The following table collects calculated values of the distance to the site's neighbours, change in volume per atom and substitution energy for 7 arsenic-doped crystals that contain silicon. Each value was obtained with r2SCAN, as implemented in the unnamed plane-wave code.

```
crystal   crystal structure                      defect  mean distance to neighbours (Å)  change in volume (%)  substitution energy (eV)
SiC                  P6_3mc  As-doped, cell of 32 atoms                           1.9402                 0.931                     3.777
FeSi              CsCl type  As-doped, cell of 32 atoms                           2.3914                 1.576                     2.530
SiGe2Sn               P-4m2  As-doped, cell of 32 atoms                           2.5791                 0.747                     0.420
SrSi2                P4_132  As-doped, cell of 24 atoms                           2.5190                 1.050                    -0.210
ZrPt3Si4                 Pm  As-doped, cell of 32 atoms                           2.7687                 0.987                     0.163
SiGe            zinc blende  As-doped, cell of 32 atoms                           2.4355                -0.278                     0.702
Si                     Ia-3  As-doped, cell of 64 atoms                           2.4480                 0.162                     0.355
```

- Crystals with a higher substitution energy tend to have a smaller distance to the site's neighbours.
- As-doped SiGe2Sn and As-doped SrSi2 run against this tendency. As-doped SiGe2Sn has the higher substitution energy (0.420 eV against -0.210 eV), yet its distance to the site's neighbours is larger (2.5791 Å against 2.5190 Å).
- The distance to the site's neighbours ranges from 1.9402 Å for As-doped SiC to 2.7687 Å for As-doped ZrPt3Si4.

All defects are taken as neutral. The energies are given for atoms exchanged with the pure elements.